### Band gap and effective hole mass results for crystals that contain indium

This record gives calculated band gap and effective hole mass for 8 crystals that contain indium. The calculations were run in SIESTA with BLYP. The geometries used were taken from prior relaxations with PBEsol.

| crystal | structure | band gap (eV) | hole mass (mₑ) |
|---|---|---|---|
| GaInBi2O6 | P-6m2 | 1.4 | 1.3 |
| Sc2GaInO6 | P-6m2 | 2.4 | 1.2 |
| Y2GaInO6 | P-6m2 | 2.4 | 1.2 |
| ScAlInN3 | P3m1 | 1.3 | 0.8 |
| Sc3Ga2InN6 | Cm | 1.4 | 0.6 |
| AlInBN3 | P3m1 | 0.5 | 0.6 |
| YSc3In3N7 | R3m | 0.9 | 0.4 |
| Ga3InAs2P2 | Pmm2 | 0.7 | 0.1 |

Crystals with a larger band gap generally had a larger effective hole mass as well. Sc2GaInO6 and GaInBi2O6 went against this trend. Sc2GaInO6 had the larger band gap of the two (2.4 eV against 1.4 eV), yet its effective hole mass was smaller: 1.2 mₑ against 1.3 mₑ. The upper end of the effective hole mass range was 1.3 mₑ, for GaInBi2O6. The lower end was 0.1 mₑ, for Ga3InAs2P2. The 3 crystals that contain oxygen had a mean effective hole mass of 1.2 mₑ, the others one of 0.5 mₑ.